Elastic constant C12 and Poisson's ratio of crystals that contain silicon

The table holds calculated elastic constant C12 and Poisson's ratio. It covers 20 crystals that contain silicon. The calculations used SevenNet-l3i5 in SevenNet 0.13.0.

| crystal | C12 (GPa) | Poisson's ratio |
|---|---|---|
| FeNiRu2Si8 (R3m) | 130.70 | 0.43 |
| Cd3SiO (Pm-3m) | 41.69 | 0.43 |
| PdPtSi (half-Heusler) | 175.75 | 0.42 |
| Ru5Si4Ge (R-3m) | 224.84 | 0.40 |
| LaPt2Si2 (I4/mmm) | 80.89 | 0.38 |
| Fe6SiSn (R-3m) | 129.42 | 0.37 |
| SiGe2Pb (P-4m2) | 46.68 | 0.36 |
| Os4Si3Ge (R3) | 117.95 | 0.34 |
| FeSi (P2_13) | 155.93 | 0.34 |
| TiSi4C5 (R3m) | 122.93 | 0.34 |
| SiGe2Sn (P-4m2) | 46.96 | 0.33 |
| MnSi (CsCl type) | 140.68 | 0.33 |
| MnSi2 (I4/mcm) | 133.60 | 0.32 |
| Ru8Si7Ge (R3) | 87.24 | 0.31 |
| Si3Ge3Sn2 (P3m1) | 42.19 | 0.31 |
| YTaSi2O8 (I-4m2) | 69.00 | 0.31 |
| ZnSiN2 (P3m1) | 141.25 | 0.31 |
| HfSi2SnO8 (I-4m2) | 60.03 | 0.30 |
| Si11Ge (P3m1) | 59.04 | 0.28 |
| Si7GeC8 (P3m1) | 150.07 | 0.25 |

The elastic constant C12 is almost equal for Cd3SiO (41.69 GPa) and Si3Ge3Sn2 (42.19 GPa). The Poisson's ratio is not: 0.43 against 0.31. The elastic constant C12 does not predict the Poisson's ratio here. No clear tendency is visible. Split the table. The 3 crystals that contain iron average 0.38 in Poisson's ratio. The others average 0.34.